## The Fermi velocity, density of states near the Fermi level and formation energy of crystals that contain gold

Calculations with r2SCAN in GPAW have given us the Fermi velocity, density of states near the Fermi level and formation energy of 9 crystals that contain gold, which are set out in the table below. The mean atomic mass in the table is not a result of the calculations but follows directly from the formula.

\begin{tabular}{lrrrr}
\hline
crystal & mean Fermi velocity (×10⁵ m/s) & mean atomic mass (u) & DOS within 0.2 eV of the Fermi level (states/eV per atom) & formation energy (eV/atom) \\
\hline
LiAu3 (I4/mmm) & 11.5 & 149 & 0.2 & -0.3541 \\
CuAuBr2 (R-3m) & 2.5 & 105 & 0.2 & -0.1066 \\
InAu (P4/mmm) & 13.5 & 156 & 0.3 & -0.1630 \\
NaAuHg (P-6m2) & 9.9 & 140 & 0.3 & -0.2844 \\
In2Au (antifluorite) & 12.3 & 142 & 0.3 & -0.3252 \\
AuSn (P4/mmm) & 12.4 & 158 & 0.4 & 0.0785 \\
YNbCoAu (Amm2) & 3.9 & 109 & 0.5 & -0.1385 \\
Mg2AuGe (F-43m) & 8.4 & 80 & 0.5 & -0.0525 \\
AgAuSeS (R3m) & 4.7 & 104 & 0.8 & 0.1118 \\
\hline
\end{tabular}

Of all the entries, AgAuSeS shows the highest formation energy, namely 0.1118 eV/atom, and LiAu3 the lowest, namely −0.3541 eV/atom. The table suggests that a higher density of states near the Fermi level goes, more often than not, with a higher formation energy. This tendency does not hold everywhere. NaAuHg has a higher density of states near the Fermi level than CuAuBr2 (0.3 states/eV per atom against 0.2 states/eV per atom), yet its formation energy of −0.2844 eV/atom is lower than the −0.1066 eV/atom of CuAuBr2.